What follows is a table of 16 crystals that contain tantalum. The minimum optical phonon frequency, maximum zone-centre phonon frequency without LO shift and density given for each were calculated in UPET with PET-OMat-S.

| crystal | structure | min. optical phonon at Γ (cm⁻¹) | max. phonon at Γ, no LO shift (cm⁻¹) | density (g/cm³) |
|---|---|---|---|---|
| TaSi2 | I4/mmm | 258.9 | 341.4 | 8.886 |
| TaVSiC | R3m | 137.5 | 669.6 | 8.754 |
| ZrTaSiC | R3m | 132.8 | 619.1 | 8.561 |
| HfTaVC3 | P3m1 | 108.4 | 641.2 | 11.343 |
| Ta2W3CN4 | P3m1 | 65.1 | 698.7 | 15.253 |
| Ta2Nb3CN4 | I4/mmm | 58.1 | 679.8 | 10.605 |
| Zr5TaSi2C4 | P-3m1 | 55.7 | 621.2 | 6.925 |
| LiYTa | P6_3/mmc | 53.8 | 395.0 | 7.330 |
| Ta3Si3Ge5C | P3m1 | 29.5 | 526.3 | 6.832 |
| TiTa2W2C5 | Imm2 | 13.8 | 653.0 | 12.946 |
| TaVO4 | Cmc2_1 | -68.5 | 958.7 | 6.545 |
| Ta3Si5 | Pmmm | -87.0 | 403.2 | 9.169 |
| HfTaNbN3 | Imm2 | -87.5 | 593.1 | 12.201 |
| Ta3NbIr8 | P3m1 | -87.7 | 282.7 | 18.646 |
| ScTi4Ta | F-43m | -109.2 | 285.7 | 6.179 |
| TaWO5 | Pmma | -186.7 | 855.8 | 8.216 |

If one sorts the table by maximum zone-centre phonon frequency without LO shift, the minimum optical phonon frequency shows no clear pattern along the list. It is useful to split the table. The 8 crystals that contain carbon average 75.1 cm⁻¹ in minimum optical phonon frequency, while the others average -39.2 cm⁻¹. The minimum optical phonon frequency spans a range from -186.7 cm⁻¹ for TaWO5 up to 258.9 cm⁻¹ for TaSi2. Where a frequency in the table carries a minus sign, the frequency is in fact imaginary. This indicates that the crystal is not stable in the structure used for the calculation.